Below you will find 10 crystals of three elements. Their bulk modulus, maximum zone-centre phonon frequency without LO shift and basal-plane product of resistivity and mean free path were calculated with PBEsol, and the unnamed code was the program used.

| crystal | bulk modulus (GPa) | max. phonon at Γ, no LO shift (cm⁻¹) | basal-plane product of resistivity and mean free path (×10⁻¹⁶ Ω m²) |
|---|---|---|---|
| Ti2AlRu (P3m1) | 141.59 | 334.6 | 9.3 |
| Al3Cu2Ru (P4/mmm) | 156.27 | 397.6 | 13.1 |
| Hf2AlC (R-3m) | 138.92 | 612.2 | 13.7 |
| Ta2PtW (P4/mmm) | 264.02 | 190.1 | 9.8 |
| In4AgAu (P4/mmm) | 62.24 | 151.0 | 10.8 |
| TiAl2Cu (P3m1) | 106.12 | 322.0 | 10.6 |
| CuPd2Sb (P3m1) | 126.04 | 228.7 | 10.2 |
| Al3NiCu2 (P4/mmm) | 145.10 | 351.3 | 11.6 |
| TiWN (I4_1md) | 269.62 | 650.3 | 12.2 |
| AlRu2Mo (P4/mmm) | 265.24 | 329.5 | 11.8 |

The largest basal-plane product of resistivity and mean free path belongs to Hf2AlC, at 13.7 ×10⁻¹⁶ Ω m². At the other end sits Ti2AlRu, whose basal-plane product of resistivity and mean free path of 9.3 ×10⁻¹⁶ Ω m² is the smallest in the table. As a general pattern, the basal-plane product of resistivity and mean free path tends to be larger where the maximum zone-centre phonon frequency without LO shift is higher. Some crystals may not follow it. Exceptions do occur, such as Ti2AlRu compared with In4AgAu. With 334.6 cm⁻¹ against 151.0 cm⁻¹, Ti2AlRu has the higher maximum zone-centre phonon frequency without LO shift, but its basal-plane product of resistivity and mean free path (9.3 ×10⁻¹⁶ Ω m²) is smaller than that of In4AgAu (10.8 ×10⁻¹⁶ Ω m²). Two crystals, Ti2AlRu and AlRu2Mo, have nearly equal maximum zone-centre phonon frequency without LO shift (334.6 cm⁻¹, 329.5 cm⁻¹). Their basal-plane product of resistivity and mean free path, on the other hand, is clearly different: 9.3 ×10⁻¹⁶ Ω m² compared with 11.8 ×10⁻¹⁶ Ω m².